### Table of volume per atom, band gap and density for a set of crystals that contain zinc

Calculations with LAK in VASP 6.6.1 have now been completed for 8 crystals that contain zinc, and the table presents the resulting volume per atom, band gap and density. The mean atomic mass listed in the table is not a result of the calculations but follows directly from the chemical formula.

```
crystal	mean atomic mass (u)	volume per atom (Å³)	band gap (eV)	density (g/cm³)
ZnCu (CsCl type)	64.46	13.246	0.00	8.1
Zn3CdSeS3 (Amm2)	60.46	22.636	1.86	4.4
ZnCd3 (Cu3Au type)	100.65	22.151	0.00	7.5
ZnPt3 (Cu3Au type)	162.66	15.433	0.00	17.5
ZnCd3Se2S2 (P3m1)	78.08	26.846	1.35	4.8
MgZnO2 (R-3m)	30.42	9.705	3.48	5.2
MgZnO2 (P3m1)	30.42	12.089	2.46	4.2
TiZn3 (Cu3Au type)	61.00	15.221	0.00	6.7
```

An almost identical mean atomic mass, 60.46 u for Zn3CdSeS3 and 61.00 u for TiZn3, does not lead to a similar band gap. The values are 1.86 eV and 0.00 eV. In general, the higher the mean atomic mass, the smaller the band gap, with some exceptions. This does not hold for ZnCd3Se2S2 and TiZn3. The mean atomic mass is 78.08 u for ZnCd3Se2S2 and 61.00 u for TiZn3, while the band gap is 1.35 eV and 0.00 eV, so the band gap of ZnCd3Se2S2 is larger.